For 9 crystals of two elements I computed minimum direct gap and volume per atom at the HISS level in the unnamed code. The table gives the values.

```
crystal    structure  minimum direct gap (eV)  volume per atom (Å³)
ZnS      zinc blende                    3.930                  19.6
BaS3         P-42_1m                    2.949                  24.8
TiO2        P4_2/mnm                    4.196                  10.2
SiC             P3m1                    4.482                  10.1
ZnS              R3m                    3.956                  19.6
MgO         wurtzite                    6.226                  11.7
CdO         wurtzite                    1.883                  16.0
PbS        rock salt                    0.992                  26.3
ZnS             P3m1                    3.928                  19.6
```

Crystals with a larger minimum direct gap mostly have a smaller volume per atom. This does not hold for ZnS (zinc blende) and CdO. Although ZnS (zinc blende) has the larger minimum direct gap (3.930 eV against 1.883 eV), its volume per atom of 19.6 Å³ is larger than that of CdO, 16.0 Å³.

I separated the 5 crystals that contain sulfur from the rest. Their mean volume per atom is 22.0 Å³, that of the rest 12.0 Å³. I find the largest volume per atom for PbS (26.3 Å³) and the smallest for SiC (10.1 Å³).